## Point defects in crystals that contain hafnium: substitution energy, change in volume per atom and distance to the site's neighbours

This update covers 15 point defects in crystals that contain hafnium, with the substitution energy, change in volume per atom and distance to the site's neighbours of each calculated with SevenNet-0 in SevenNet 0.13.0.

\begin{tabular}{lrrrrr}
\hline
crystal & crystal structure & defect & substitution energy (eV) & change in volume (\%) & mean distance to neighbours (Å) \\
\hline
Zr3HfN4 & Pmmm & C-doped, cell of 32 atoms & 1.21 & 0.501 & 2.2865 \\
Hf3TiC4 & R-3m & N-doped, cell of 32 atoms & -2.09 & -0.372 & 2.2762 \\
ZrHf2NbN4 & Cmmm & Cl-doped, cell of 32 atoms & 2.96 & 2.549 & 2.4946 \\
HfTiN2 & P4/mmm & Se-doped, cell of 32 atoms & 3.77 & 4.367 & 2.4303 \\
HfTiO4 & P2\_12\_12 & Ga-doped, cell of 24 atoms & 5.24 & 0.721 & 2.0395 \\
HfTi3N4 & R-3m & C-doped, cell of 32 atoms & 1.57 & 0.515 & 2.1935 \\
ZrHfTiN3 & Imm2 & C-doped, cell of 30 atoms & 1.41 & 0.382 & 2.2369 \\
Ba2ZrHfO6 & P4/mmm & P-doped, cell of 30 atoms & 6.69 & 4.585 & 2.4606 \\
Hf3TiC2N2 & P4mm & S-doped, cell of 32 atoms & 1.08 & 2.317 & 2.3849 \\
ZrHf & WC type & Ta-doped, +2\% biaxial strain in the (0001) plane, cell of 36 atoms & 0.37 & -0.482 & 3.1527 \\
ZrHfN2 & P-6m2 & C-doped, cell of 36 atoms & 1.62 & 0.405 & 2.2870 \\
ZrHfO4 & Cmmm & Sc-doped, cell of 24 atoms & 2.37 & 0.642 & 2.1368 \\
Zr2HfTi2NbN6 & Amm2 & Sn-doped, cell of 24 atoms & 5.85 & 0.577 & 2.2819 \\
Hf3InN4 & Pm-3m & Sn-doped, cell of 32 atoms & 0.80 & 0.331 & 2.3277 \\
Hf4BC3 & Pm-3m & F-doped, cell of 32 atoms & -3.54 & -0.415 & 2.3844 \\
\hline
\end{tabular}

On the whole, the change in volume per atom follows the substitution energy upward, although some crystals may not fit the trend. Compare C-doped ZrHfN2 with S-doped Hf3TiC2N2. The substitution energy is higher for C-doped ZrHfN2 (1.62 eV against 1.08 eV), but the change in volume per atom of C-doped ZrHfN2 is smaller (0.405 % against 2.317 %). The same happens with Sn-doped Zr2HfTi2NbN6 and Cl-doped ZrHf2NbN4. At 5.85 eV, Sn-doped Zr2HfTi2NbN6 has the higher substitution energy (2.96 eV for Cl-doped ZrHf2NbN4), and still its change in volume per atom of 0.577 % is smaller than the 2.549 % found for Cl-doped ZrHf2NbN4. Splitting the table, we find a mean substitution energy of −1.52 eV for the 3 crystals that contain carbon and 2.82 eV for the others. For these defects, which are neutral, the energies assume atoms are exchanged with the pure elements.